# The Fermi velocity and density of states near the Fermi level of crystals of three elements

Calculations with rev-vdW-DF2, run in VASP, supply the Fermi velocity and density of states near the Fermi level of the 11 crystals of three elements in the table. We take the geometries from an earlier relaxation with PBE. The calculations play no part in the mean atomic mass, which the formula already gives.

<table>
<tr><th>crystal</th><th>structure</th><th>mean atomic mass (u)</th><th>mean Fermi velocity (×10⁵ m/s)</th><th>DOS within 0.2 eV of the Fermi level (states/eV per atom)</th></tr>
<tr><td>HfCoSi</td><td>half-Heusler</td><td>88.50</td><td>1.7</td><td>1.4</td></tr>
<tr><td>GeSn2C</td><td>P-4m2</td><td>80.52</td><td>3.9</td><td>0.2</td></tr>
<tr><td>RuMoN2</td><td>R-3m</td><td>56.26</td><td>4.5</td><td>0.7</td></tr>
<tr><td>Si2GeC</td><td>P-4m2</td><td>35.20</td><td>4.7</td><td>0.2</td></tr>
<tr><td>Au2PdPt</td><td>P2/m</td><td>173.86</td><td>5.0</td><td>0.6</td></tr>
<tr><td>Hg2SeS</td><td>R-3m</td><td>128.05</td><td>5.0</td><td>0.5</td></tr>
<tr><td>TiMoN2</td><td>R-3m</td><td>42.96</td><td>5.1</td><td>0.6</td></tr>
<tr><td>TiTaRe2</td><td>P2/m</td><td>150.31</td><td>5.2</td><td>0.5</td></tr>
<tr><td>TaRe2Mo</td><td>P2/m</td><td>162.33</td><td>5.3</td><td>0.8</td></tr>
<tr><td>Ti2CN</td><td>P4/mmm</td><td>30.44</td><td>5.9</td><td>0.3</td></tr>
<tr><td>In2SbP</td><td>R-3m</td><td>95.59</td><td>7.7</td><td>0.5</td></tr>
</table>

We find no clear connection between the mean atomic mass and the Fermi velocity among these crystals. The Fermi velocity ranges from 1.7 ×10⁵ m/s for HfCoSi to 7.7 ×10⁵ m/s for In2SbP.